For 13 crystals that contain aluminium I ran PBE+U calculations in VASP. The table gives the resulting net spin moment per atom, formation energy and volume per atom. The mean atomic mass is not a calculated result. It follows from the formula.

| crystal | net moment per atom (μB) | formation energy (eV/atom) | mean atomic mass (u) | volume per atom (Å³) |
|---|---|---|---|---|
| Al2CoO4 (spinel) | 0.000 | -2.87 | 25.3 | 9.8 |
| ZnAlFeO4 (Imma) | 0.000 | -2.38 | 30.3 | 10.4 |
| Cr3AlB6O15 (R3) | 0.120 | -2.75 | 19.5 | 10.9 |
| Al4NiO7 (Cmcm) | 0.167 | -3.01 | 23.2 | 11.5 |
| CrAlCd2O5 (Ima2) | 0.333 | -2.01 | 42.6 | 12.0 |
| Sr3MnAlO6 (C2/c) | 0.364 | -2.93 | 40.1 | 13.9 |
| Sr2MnAlF9 (P2_1) | 0.385 | -3.82 | 32.9 | 14.4 |
| GdBe6AlAu3 (R-3c) | 0.656 | -0.14 | 75.4 | 14.6 |
| CsMnAlF6 (Imma) | 0.000 | -3.46 | 36.5 | 15.9 |
| CsMnAlO4 (Imm2) | 0.429 | -2.33 | 39.8 | 18.7 |
| Gd2Mg2AlSi4 (Cmce) | 1.579 | -0.33 | 55.8 | 19.7 |
| Eu4ZrAl15 (R-3m) | 0.000 | -0.20 | 55.2 | 20.2 |
| Eu3AlSb3 (Cmce) | 3.000 | -0.87 | 121.2 | 33.9 |

Where the formation energy is higher, the mean atomic mass is mostly higher as well. Compare Cr3AlB6O15 and Sr2MnAlF9. The formation energy of Cr3AlB6O15 is higher (-2.75 eV/atom against -3.82 eV/atom), but its mean atomic mass, 19.5 u, is lower than that of Sr2MnAlF9, 32.9 u. Al2CoO4 and CsMnAlF6 break the tendency too. Al2CoO4 has the higher formation energy (-2.87 eV/atom against -3.46 eV/atom), yet its mean atomic mass is lower (25.3 u against 36.5 u). Of all entries, GdBe6AlAu3 has the highest formation energy (-0.14 eV/atom) and Sr2MnAlF9 the lowest (-3.82 eV/atom). I split the table: 4 crystals contain manganese, with a mean formation energy of -3.13 eV/atom. The rest have a mean of -1.62 eV/atom.